### Comparing volume per atom, density, effective electron mass and band gap in crystals of space group Cmce

Using VASP 6.6.1 with PBEsol, the volume per atom, density, effective electron mass and band gap were calculated for 6 crystals of space group Cmce. The table below shows what came out.

| crystal | volume per atom (Å³) | density (g/cm³) | electron mass (mₑ) | band gap (eV) |
|---|---|---|---|---|
| Ba4Ti3O10 | 13.57 | 6.14 | 0.65 | 1.91 |
| WS3 | 24.49 | 4.75 | 0.37 | 0.64 |
| Sr2SnO4 | 14.83 | 5.72 | 0.39 | 2.97 |
| MgHfO3 | 11.89 | 7.01 | 0.56 | 3.26 |
| Bi2TeO6 | 13.40 | 8.83 | 0.45 | 1.33 |
| LaSeO | 20.26 | 6.39 | 0.46 | 0.42 |

In this table, a larger band gap mostly comes with a smaller volume per atom. We should read this as a tendency, since not every pair of crystals follows it. Sr2SnO4 does not follow this pattern. Its band gap of 2.97 eV is larger than the 1.33 eV of Bi2TeO6, yet its volume per atom, 14.83 Å³, is larger than that of Bi2TeO6 (13.40 Å³).